## Computed values for germanium vacancies: defect formation energy and outward shift of the neighbours

The defect formation energy and outward shift of the neighbours of 17 germanium vacancies are shown below. They were computed with the unnamed plane-wave code at the r2SCAN level.

| crystal | crystal structure | defect | defect formation energy (eV) | mean outward shift of neighbours (Å) |
|---|---|---|---|---|
| Ti3GeO8 | C2/m | Ge vacancy, cell of 47 atoms | 11.4 | 0.2 |
| LiPd2Ge | Heusler | Ge vacancy, cell of 31 atoms | 2.1 | 0.0 |
| PdGe | Pnma | Ge vacancy, cell of 31 atoms | 1.2 | 0.0 |
| MoSiGe | I4mm | Ge vacancy, cell of 26 atoms | 2.5 | 0.0 |
| Ti6SiGe2 | P-62m | Ge vacancy, cell of 53 atoms | 3.9 | 0.0 |
| GeS | – | Ge vacancy, sheet, cell of 31 atoms | 1.4 | 0.0 |
| NiRuSiGe | P2_1 | Ge vacancy, cell of 31 atoms | 1.8 | −0.1 |
| WGe2 | I4/mmm | Ge vacancy, cell of 47 atoms | 1.1 | −0.1 |
| TiVSi2Ge2 | F222 | Ge vacancy, cell of 35 atoms | 1.2 | −0.1 |
| TiNbSiGe | Cm | Ge vacancy, cell of 31 atoms | 2.1 | −0.1 |
| SiGe | P3m1 | Ge vacancy (next to 4 Ge), cell of 53 atoms | 2.7 | −0.2 |
| SiGe4 | I-4m2 | Ge vacancy (site 1 of 5), cell of 49 atoms | 4.0 | −0.2 |
| Si4GeC | P3m1 | Ge vacancy, cell of 23 atoms | 2.5 | −0.3 |
| Si3Ge4Sn | P-43m | Ge vacancy, cell of 31 atoms | 2.4 | −0.4 |
| Ge7Sn | Amm2 | Ge vacancy (site 3 of 5), cell of 31 atoms | 1.6 | −0.6 |
| Ge11Pb | P3m1 | Ge vacancy (site 3 of 11), cell of 47 atoms | 0.2 | −0.6 |
| SiGeSn | P3m1 | Ge vacancy (next to 4 Si), cell of 23 atoms | 2.1 | −0.6 |

Of the crystals in the table, the Ge vacancy in Ti3GeO8 has the highest defect formation energy, at 11.4 eV. The Ge vacancy in Ge11Pb has the lowest, at 0.2 eV. No clear link between the defect formation energy and the outward shift of the neighbours appears in these data. The 4 crystals that contain titanium have a mean defect formation energy of 4.7 eV. The others have a mean of 2.0 eV.